For 10 crystals of space group P-42m I calculated the density, formation energy and band gap with PBEsol in VASP 6.6.1. The results are in the table that follows.

```
crystal     density (g/cm³)  formation energy (eV/atom)  band gap (eV)
AlGa2BP4                3.5                      −0.314            1.0
B4As2PN                 4.5                      −0.047            0.3
Co8SiN                  7.6                       0.278            0.0
Mg3Cd3Sb4               5.1                      −0.035            0.0
In4As2PN                5.7                      −0.035            0.0
Li2AuAsSe4              5.3                      −0.393            0.0
Li2AuAsS4               4.2                      −0.498            0.3
Li2AuAsTe4              5.6                      −0.220            0.0
YTi2AlN4                4.3                      −1.359            0.0
AlGaIn2As4              5.1                      −0.267            0.2
```

The formation energy ranges from −1.359 eV/atom for YTi2AlN4 to 0.278 eV/atom for Co8SiN. In general, a higher density goes with a higher formation energy in this set, with some exceptions. One exception is Li2AuAsSe4: its density is higher than that of B4As2PN (5.3 g/cm³ against 4.5 g/cm³), yet its formation energy is lower (−0.393 eV/atom against −0.047 eV/atom). Averaged over the 3 crystals that contain aluminium, the formation energy is −0.647 eV/atom, against −0.136 eV/atom for the rest. I see a steady increase of the formation energy in Li2AuAsS4 −0.498 eV/atom, Li2AuAsSe4 −0.393 eV/atom, Li2AuAsTe4 −0.220 eV/atom, where one element moves down its group from one crystal to the next.